Elastic constant C44 and longitudinal speed of sound of crystals that contain zirconium

What follows are calculated elastic constant C44 and longitudinal speed of sound for 8 crystals that contain zirconium. I did the calculations in SevenNet at the SevenNet-l3i5 level.

```
crystal      structure  C44 (GPa)  longitudinal speed of sound (km/s)
ZrCr3N4           R-3m         96                                7.45
Ba2ZrTiO6       P4/mmm         91                                6.86
ZrTiPb2O6       P4/mmm         69                                5.82
ZrHfSiC            R3m         90                                5.76
ZrCoP            P-62m         55                                5.73
ZrNi4Pd          F-43m         76                                5.50
ZrSnO3             R3m         31                                5.40
Zr4Ti4Ag3Au       I4mm         38                                4.50
```

Where the longitudinal speed of sound is higher, the elastic constant C44 is mostly higher as well. ZrTiPb2O6 and ZrHfSiC don't fit the trend. Although ZrTiPb2O6 has the higher longitudinal speed of sound (5.82 km/s versus 5.76 km/s), its elastic constant C44 is lower: 69 GPa against 90 GPa. The spread in elastic constant C44 is set by ZrCr3N4, at 96 GPa, and ZrSnO3, at 31 GPa.